# Status of the mean nearest-neighbour distance, band gap, formation energy and maximum zone-centre phonon frequency without LO shift calculations for crystals of space group I-4

I have now computed mean nearest-neighbour distance, band gap, formation energy and maximum zone-centre phonon frequency without LO shift for 8 crystals of space group I-4 with PBEsol, running CP2K, and the results are collected in the following table.

| crystal | mean nearest-neighbour distance (Å) | band gap (eV) | formation energy (eV/atom) | max. phonon at Γ, no LO shift (cm⁻¹) |
|---|---|---|---|---|
| LiZnPS4 | 2.15 | 2.5 | -0.6934 | 538.0 |
| CdCuAgSiS4 | 2.27 | 0.7 | -0.5188 | 488.4 |
| CdAgAuSiS4 | 2.29 | 0.5 | -0.4039 | 483.7 |
| LiZnPSe4 | 2.32 | 1.4 | -0.4489 | 415.5 |
| LiZnPTe4 | 2.56 | 0.3 | -0.2465 | 342.2 |
| HfZnCu2Se4 | 2.43 | 1.0 | -0.5503 | 235.6 |
| Ag2SnPbTe4 | 2.83 | 0.0 | -0.0224 | 162.2 |
| Au2SnPbTe4 | 2.80 | 0.0 | 0.0287 | 156.9 |

I find the highest formation energy for Au2SnPbTe4, at 0.0287 eV/atom, and the lowest formation energy for LiZnPS4, at -0.6934 eV/atom. I see a general tendency for a higher formation energy to go with a smaller band gap. The trend fails for LiZnPSe4 and CdCuAgSiS4. LiZnPSe4 leads in formation energy, -0.4489 eV/atom to -0.5188 eV/atom, and yet its band gap of 1.4 eV is larger than the 0.7 eV of CdCuAgSiS4. For the 3 entries that contain tellurium, I get a mean formation energy of -0.0801 eV/atom. The other crystals give a mean of -0.5231 eV/atom. For the series LiZnPS4 -0.6934 eV/atom, LiZnPSe4 -0.4489 eV/atom, LiZnPTe4 -0.2465 eV/atom, in which a single element moves down its group, each step gives a larger value of formation energy.